I calculated the mean nearest-neighbour distance and formation energy of 15 crystals of four elements with r2SCAN in VASP, and the table below lists the results. The mean atomic mass is determined by the formula and is not a computed result.

| crystal | structure | mean atomic mass (u) | mean nearest-neighbour distance (Å) | formation energy (eV/atom) |
|---|---|---|---|---|
| Cd2Hg3Se2S3 | R3m | 108.1 | 2.5862 | −0.43 |
| InTlCu2Se4 | P222_1 | 95.3 | 2.4772 | −0.43 |
| Rb2CuPbBr6 | Fm-3m | 92.1 | 2.8727 | −1.34 |
| AlCd2AgSe4 | I-42m | 84.4 | 2.4952 | −0.75 |
| AlGa5Sb4As2 | C2 | 84.4 | 2.5356 | −0.30 |
| Cd2SiSnAs4 | Aem2 | 83.9 | 2.4502 | −0.18 |
| CoPdPt2Si4 | Pm | 83.5 | 2.3530 | −0.60 |
| GaIn2As2N | I-4m2 | 77.2 | 2.3458 | −0.18 |
| BaNa2IN | P4/mmm | 64.8 | 2.7414 | −0.71 |
| Zn3Cd3SeS5 | P3m1 | 64.4 | 2.4280 | −0.84 |
| MgCu5Se3S3 | P3m1 | 56.3 | 2.2827 | −0.43 |
| Si2Ge2SnC | I-4m2 | 55.4 | 2.2543 | 0.43 |
| Zn2CdWO6 | Imm2 | 52.3 | 1.9384 | −1.60 |
| MnCu2SiS4 | Pmn2_1 | 42.3 | 2.2096 | −0.73 |
| Li2TaNbO6 | Pmm2 | 38.4 | 1.8840 | −2.81 |

Rb2CuPbBr6 has the largest mean nearest-neighbour distance in the table, 2.8727 Å, and Li2TaNbO6 the smallest, 1.8840 Å. Crystals with a larger mean nearest-neighbour distance mostly have a higher mean atomic mass as well, though not without exceptions. An exception I find is BaNa2IN, whose mean nearest-neighbour distance (2.7414 Å) is larger than that of InTlCu2Se4 (2.4772 Å) while its mean atomic mass (64.8 u) is lower than that of InTlCu2Se4 (95.3 u).